## Crystals that contain strontium: mean nearest-neighbour distance and minimum direct gap

For 11 crystals that contain strontium, the mean nearest-neighbour distance and minimum direct gap were calculated with PBEsol, using VASP. The results are collected in the table that follows. The mean atomic mass is included for reference. It depends only on the formula and not on any calculation.

| crystal | mean atomic mass (u) | mean nearest-neighbour distance (Å) | minimum direct gap (eV) |
|---|---|---|---|
| SrCaPb2O6 (I-42m) | 63.81 | 2.2288 | 0.222 |
| Sr2Ga2HgO6 (R-3m) | 55.57 | 1.9532 | 0.596 |
| Sr3GaN3 (P6_3/m) | 53.51 | 2.1759 | 0.672 |
| SrScCuS3 (Cmcm) | 48.72 | 2.4402 | 1.046 |
| SrS2 (I4/mmm) | 50.58 | 2.4332 | 1.594 |
| SrLi2Nb2O7 (I4/mmm) | 33.28 | 2.0265 | 1.974 |
| SrO (CsCl type) | 51.81 | 2.6752 | 2.714 |
| SrSc2HfO6 (R32) | 45.20 | 2.0359 | 2.844 |
| SrO (P4/nmm) | 51.81 | 2.4303 | 3.162 |
| SrZr2SnO6 (Amm2) | 48.48 | 2.0976 | 3.353 |
| SrCaHfSnO6 (I-4) | 52.09 | 2.1451 | 4.125 |

Within this set, mean atomic mass and mean nearest-neighbour distance vary without an evident link. Among these crystals, SrO (CsCl type) has the largest mean nearest-neighbour distance, at 2.6752 Å, and Sr2Ga2HgO6 the smallest, at 1.9532 Å.